**Calculated Debye temperature, band gap and volume per atom of crystals of four elements**

For 6 crystals of four elements, the Debye temperature, band gap and volume per atom were calculated with WC in GPAW. The values are collected in the following table.

```
crystal,structure,elastic Debye temperature (K),band gap (eV),volume per atom (Å³)
SrGe2PbO6,Fm-3m,578.97,0.0,11.24
BaGe2PbO6,Fm-3m,546.19,0.0,11.72
AlB2AsP2,I-4m2,677.70,0.5,15.00
CuSnPF,P4/mmm,336.79,0.0,16.90
AlGaB2As4,P-42m,454.90,0.6,18.01
Al2TeSeS,Cc,247.10,2.4,26.32
```

The highest Debye temperature in the table belongs to AlB2AsP2 (677.70 K), the lowest to Al2TeSeS (247.10 K). The Debye temperature and the volume per atom tend to move in opposite directions: where the Debye temperature is higher, the volume per atom is mostly smaller. One counterexample is AlB2AsP2, whose Debye temperature of 677.70 K is higher than that of SrGe2PbO6 (578.97 K). Its volume per atom of 15.00 Å³ is nevertheless larger than the 11.24 Å³ found for SrGe2PbO6. Measured band gaps are usually larger than those calculated with WC. The calculations say nothing about whether these crystals can all be made. Some of them exist only on paper.